All maximum atomic spin moment, volume per atom and formation energy values for the 15 crystals that contain hafnium below were calculated in VASP 6.6.1 at the PBEsol level.

| crystal | structure | max. spin moment of an atom (μB) | volume per atom (Å³) | formation energy (eV/atom) |
|---|---|---|---|---|
| HfGa2Cu2SnO8 | Imm2 | 0.2 | 11.530 | -1.6876 |
| HfTi2NbO8 | Cmm2 | 0.3 | 11.218 | -3.1340 |
| Hf2TiWO8 | Pm | 0.3 | 11.621 | -3.0155 |
| HfTi2NbO8 | P422 | 0.6 | 10.087 | -3.0978 |
| HfVO4 | P2_12_12 | 1.0 | 10.844 | -2.9951 |
| HfVSe4 | Cmmm | 1.3 | 22.819 | -0.8174 |
| HfRuPb2O6 | I4/m | 1.4 | 12.856 | -1.8565 |
| HfTi2MoO8 | Pmmm | 1.5 | 11.124 | -2.8883 |
| ZrHf2V2S10 | R3m | 1.6 | 17.931 | -1.0079 |
| Hf3Fe3GePb2 | P-6 | 1.7 | 17.419 | -0.1208 |
| HfCrCN | Cm | 2.0 | 10.168 | -0.8568 |
| Hf2CrN3 | C2/c | 2.2 | 10.556 | -1.4780 |
| HfTiCrN3 | Imm2 | 2.2 | 9.825 | -1.4827 |
| HfFeIr6 | Fm-3m | 2.4 | 14.315 | -0.3454 |
| HfCrAgS4 | P2/m | 2.8 | 19.281 | -0.9462 |

In general, a larger maximum atomic spin moment goes along with a higher formation energy in this set. This is not without exceptions. HfTiCrN3, whose maximum atomic spin moment of 2.2 μB is larger than that of HfVSe4 (1.3 μB), has a formation energy of -1.4827 eV/atom, which is lower than the -0.8174 eV/atom of HfVSe4. The 7 crystals that contain oxygen have a mean formation energy of -2.6678 eV/atom, while the remaining ones average -0.8819 eV/atom.

Some of the crystals considered here exist only on paper, and calculations of this kind cannot tell whether all of them can be made.